# Computed values for crystals of space group I4/mcm: elastic constant C33, formation energy, density and elastic constant C11

Calculations with r2SCAN in the unnamed code gave the elastic constant C33, formation energy, density and elastic constant C11 of 10 crystals of space group I4/mcm. The table below shows the results.

```json
[
  {"crystal": "CoMo2", "C33 (GPa)": 459.0, "formation energy (eV/atom)": 0.118, "density (g/cm³)": 10.0, "C11 (GPa)": 430.98},
  {"crystal": "Ta2Co", "C33 (GPa)": 400.6, "formation energy (eV/atom)": -0.186, "density (g/cm³)": 15.2, "C11 (GPa)": 359.56},
  {"crystal": "Ta2Ni", "C33 (GPa)": 409.4, "formation energy (eV/atom)": -0.248, "density (g/cm³)": 15.1, "C11 (GPa)": 358.33},
  {"crystal": "V2Co", "C33 (GPa)": 390.2, "formation energy (eV/atom)": -0.031, "density (g/cm³)": 7.2, "C11 (GPa)": 319.35},
  {"crystal": "CoGe2", "C33 (GPa)": 273.7, "formation energy (eV/atom)": 0.050, "density (g/cm³)": 8.3, "C11 (GPa)": 312.12},
  {"crystal": "RuGe2", "C33 (GPa)": 294.5, "formation energy (eV/atom)": -0.085, "density (g/cm³)": 8.8, "C11 (GPa)": 291.36},
  {"crystal": "RuSn2", "C33 (GPa)": 217.9, "formation energy (eV/atom)": -0.095, "density (g/cm³)": 9.6, "C11 (GPa)": 232.73},
  {"crystal": "Hf2Co", "C33 (GPa)": 237.8, "formation energy (eV/atom)": -0.215, "density (g/cm³)": 12.9, "C11 (GPa)": 197.25},
  {"crystal": "Th2GaH4", "C33 (GPa)": 214.6, "formation energy (eV/atom)": -0.591, "density (g/cm³)": 9.6, "C11 (GPa)": 194.49},
  {"crystal": "InRuSn4", "C33 (GPa)": 127.7, "formation energy (eV/atom)": 0.022, "density (g/cm³)": 8.2, "C11 (GPa)": 122.78}
]
```

Crystals with a higher elastic constant C33 mostly have a higher elastic constant C11 as well. Compare Ta2Ni and Ta2Co. The elastic constant C33 is 409.4 GPa for Ta2Ni and 400.6 GPa for Ta2Co. The elastic constant C11 is 358.33 GPa for Ta2Ni and 359.56 GPa for Ta2Co. So Ta2Ni has the higher elastic constant C33 but the lower elastic constant C11. The mean elastic constant C11 is 215.62 GPa for the 3 crystals that contain ruthenium. It is 310.30 GPa for the rest. Of the crystals in the table, CoMo2 has the highest elastic constant C11, at 430.98 GPa. InRuSn4 has the lowest, at 122.78 GPa.